Listed are 8 crystals of space group C2/m that contain tin with their band gaps, as calculated by r2SCAN in GPAW 26.7.0. All calculations were performed on structures relaxed with PBE. The column of mean atomic mass is derived from the chemical formula alone.

```
crystal	mean atomic mass (u)	band gap (eV)
Si3SnO8	27.6	3.92
GeSn3O8	46.4	1.28
Sr2ZrSnO6	48.1	4.36
Sr2HfSnO6	56.8	4.59
Sr2SnPbO6	59.7	1.20
AlSn	72.8	0.00
SiGeSn2	84.5	0.00
Ge3Sn4	99.0	0.00
```

A higher mean atomic mass mostly goes with a smaller band gap. An exception is seen for Sr2HfSnO6 and Si3SnO8: Sr2HfSnO6 has the higher mean atomic mass of the two (56.8 u against 27.6 u), yet its band gap is larger (4.59 eV against 3.92 eV). Averaged over the 5 crystals that contain oxygen, the band gap is 3.07 eV. For the remaining crystals the average is 0.00 eV.